Crystals of two elements: Young's modulus, elastic constant C11, formation energy and maximum zone-centre phonon frequency without LO shift

This table covers 16 crystals of two elements. It shows the Young's modulus, elastic constant C11, formation energy and maximum zone-centre phonon frequency without LO shift of each. The values were computed with PBEsol, using VASP.

```
crystal     structure  Young's modulus (GPa)  C11 (GPa)  formation energy (eV/atom)  max. phonon at Γ, no LO shift (cm⁻¹)
Re2Si          I4/mmm                  412.7        556                     -0.2690                                 345.4
Cu2Ir          I4/mmm                  210.2        346                      0.1490                                 244.0
NiO          P4_2/mmc                  155.7        302                     -0.9267                                 670.9
Fe3Pd           Fm-3m                  166.4        234                      0.1146                                 231.4
Pt3S4           Fd-3m                  133.0        221                     -0.3731                                 436.3
HfAu2          I4/mmm                  110.4        192                     -0.6258                                 148.6
CdPd           P4/mmm                  124.1        189                     -0.4085                                 186.2
ZrHf5           P-6m2                  136.3        182                      0.0152                                 134.1
Ga2Pt    antifluorite                   64.6        151                     -0.5804                                 170.3
Si5Sn3          P-4m2                  102.7        128                      0.1390                                 424.1
MgAg             R-3m                   58.7        113                     -0.1174                                 231.5
BeTe      zinc blende                   99.6        100                     -0.3478                                 471.6
LaH2         fluorite                   85.7         93                     -0.6774                                 963.5
HgSe         wurtzite                   38.4         71                     -0.1936                                 175.4
Sn3P4           P-43m                   71.8         70                      0.0578                                 307.3
In2Si    antifluorite                   12.7         63                      0.2230                                 178.5
```

Crystals with a higher elastic constant C11 mostly have a higher Young's modulus as well. This is a tendency, not a strict rule. Ga2Pt and BeTe go against this tendency. Ga2Pt has the higher elastic constant C11, 151 GPa against 100 GPa. Yet its Young's modulus is lower, 64.6 GPa against 99.6 GPa. Re2Si has the highest elastic constant C11 in the table, at 556 GPa. In2Si has the lowest, at 63 GPa.